We report the outward shift of the neighbours and maximum shift of a host atom of 12 point defects in crystals that contain indium. All values were obtained from r2SCAN calculations performed with VASP.

\begin{tabular}{lrrrr}
\hline
crystal & crystal structure & defect & mean outward shift of neighbours (Å) & max. shift of a host atom (Å) \\
\hline
Al2GaIn2P5 & R3m & P vacancy (site 1 of 5), cell of 29 atoms & -0.274 & 0.49 \\
MgAlInO4 & Imma & Al-on-In antisite, cell of 28 atoms & -0.189 & 0.20 \\
Y3InP4 & Pm-3m & Y-on-In antisite, cell of 32 atoms & 0.010 & 0.01 \\
In5Sb2P3 & R3m & P-on-In antisite (site 5 of 5), cell of 30 atoms & -0.120 & 0.32 \\
Ga2InP3 & P3m1 & P vacancy (next to 4 Ga), cell of 23 atoms & -0.091 & 0.42 \\
Ga2In2SbAs3 & R3m & As-on-In antisite (next to 3 As and 1 Sb), cell of 32 atoms & -0.010 & 0.03 \\
Ga2InAs3 & Pm & Ga-on-As antisite (site 3 of 6), cell of 24 atoms & -0.004 & 0.08 \\
GaInAs2 & R3m & In-on-Ga antisite, cell of 28 atoms & 0.139 & 0.14 \\
Sr2Al7In & C222 & Sr vacancy, cell of 29 atoms & -0.025 & 0.14 \\
LaIn3 & Cu3Au type & La-on-In antisite, cell of 32 atoms & 0.062 & 0.11 \\
Ga4InAs5 & R3m & As vacancy (site 2 of 5), cell of 29 atoms & -0.220 & 0.41 \\
Ga3In2Sb2P3 & R3m & P vacancy (next to 4 Ga), cell of 29 atoms & -0.544 & 2.21 \\
\hline
\end{tabular}

- In general, the maximum shift of a host atom is smaller where the outward shift of the neighbours is larger, although the relation is not strict.
- This tendency is not without exceptions. Although the In-on-Ga antisite in GaInAs2 has the larger outward shift of the neighbours (0.139 Å against -0.010 Å for the As-on-In antisite in Ga2In2SbAs3), its maximum shift of a host atom of 0.14 Å is larger than that of the As-on-In antisite in Ga2In2SbAs3, 0.03 Å.
- The mean outward shift of the neighbours is -0.204 Å for the 5 crystals that contain phosphorus and -0.035 Å for all others.